This table gives the band gaps of 6 crystals that contain sulfur. The values are results of calculations with M06-SX in VASP 6.6.1. Before these calculations, all structures were relaxed with HSE06. Unlike the other columns, the mean atomic mass requires no calculation. The formula determines it.

| crystal | structure | mean atomic mass (u) | band gap (eV) |
|---|---|---|---|
| ZnS | R3m | 49 | 3.46 |
| NaAlHg2S4 | I-42m | 72 | 2.21 |
| AlAgHg2S4 | I-42m | 83 | 1.80 |
| Cd5HgSe2S4 | P3m1 | 87 | 1.38 |
| AlAuHg2S4 | I-42m | 94 | 1.18 |
| HgPb5Se2S4 | P-6m2 | 127 | 0.79 |

The band gap spans a range from 0.79 eV for HgPb5Se2S4 to 3.46 eV for ZnS. Every crystal that stands higher by band gap stands lower by mean atomic mass. The two orders are exact reverses.